### The degree of spin polarisation near the Fermi level, maximum atomic spin moment and density of states near the Fermi level of crystals that contain nitrogen

The table below lists the degree of spin polarisation near the Fermi level, maximum atomic spin moment and density of states near the Fermi level of 9 crystals that contain nitrogen, as calculated with PBE in CP2K. The mean atomic mass was determined from the chemical formula and not from the calculations.

```
crystal,structure,degree of spin polarisation (%),max. spin moment of an atom (μB),mean atomic mass (u),DOS within 0.2 eV of the Fermi level (states/eV per atom)
HfCr3N4,Pm-3m,9.17,2.910,48.81,0.233
ZrCr2N3,I4/mmm,9.74,2.910,39.54,0.262
RbMnCuN2,P-4m2,99.07,3.358,46.39,0.374
TaCrN2,P3m1,2.88,2.075,65.24,0.473
ZrRu2N3,I4/mmm,11.00,0.548,55.90,0.554
Mn3NiN,P4/mmm,55.07,3.788,47.50,0.755
Mn3GaN,Pm-3m,28.18,1.172,49.71,0.761
CdCo3N,Pm-3m,60.21,1.194,60.64,0.866
Fe4N,P-43m,60.98,2.304,47.48,0.988
```

A lower mean atomic mass was usually found in the crystals whose maximum atomic spin moment was larger. Compared with ZrCr2N3, Mn3NiN had a larger maximum atomic spin moment, 3.788 μB against 2.910 μB, and yet a higher mean atomic mass, 47.50 u against 39.54 u, contrary to the tendency. TaCrN2 and ZrRu2N3 formed another exception. Even though TaCrN2 showed a larger maximum atomic spin moment than ZrRu2N3 (2.075 μB and 0.548 μB), the mean atomic mass calculated for TaCrN2, 65.24 u, was higher than the 55.90 u calculated for ZrRu2N3. No crystal in the table exceeded Mn3NiN in maximum atomic spin moment (3.788 μB), and none fell below ZrRu2N3 (0.548 μB). Although their maximum atomic spin moment was almost identical, 1.172 μB for Mn3GaN and 1.194 μB for CdCo3N, the two differed clearly in mean atomic mass, with 49.71 u against 60.64 u.